# Results for crystals of space group C222 that contain oxygen: density and lattice parameter a

We calculated the density and lattice parameter a of 12 crystals of space group C222 that contain oxygen with SevenNet-l3i5 in SevenNet. The table reports the results. No calculation enters the mean atomic mass. It is derived from the formula of each crystal.

| crystal | mean atomic mass (u) | density (g/cm³) | a (Å) |
|---|---|---|---|
| ZrTi2NbO8 | 34 | 4.321 | 5.5784 |
| Zr3TiO8 | 37 | 4.420 | 5.6391 |
| HfTi3O8 | 38 | 5.043 | 5.4501 |
| NbSi2O6 | 27 | 2.615 | 5.0309 |
| Ti4GeSnO12 | 32 | 2.610 | 5.7506 |
| ZrHf2NbO8 | 56 | 6.497 | 5.6874 |
| Hf2GeO6 | 58 | 4.360 | 6.0539 |
| Si2GeO6 | 25 | 2.788 | 5.1653 |
| HfV2O6 | 42 | 3.287 | 5.6658 |
| TiSi2O6 | 22 | 2.304 | 5.1755 |
| ZrTi2MoO8 | 34 | 4.346 | 5.5559 |
| ZrHfTi2O8 | 41 | 5.198 | 5.5491 |

Of all crystals in the table, Hf2GeO6 has the largest lattice parameter a, at 6.0539 Å. The smallest lattice parameter a belongs to NbSi2O6, at 5.0309 Å. Crystals with a larger lattice parameter a tend to have a higher mean atomic mass as well. The tendency does not hold for Ti4GeSnO12 and ZrHfTi2O8. Although the lattice parameter a is larger for Ti4GeSnO12, at 5.7506 Å compared with 5.5491 Å, its mean atomic mass of 32 u is lower than the 41 u of ZrHfTi2O8. Averaged over the 3 crystals that contain silicon, the lattice parameter a is 5.1239 Å. For the remaining crystals the mean is 5.6589 Å.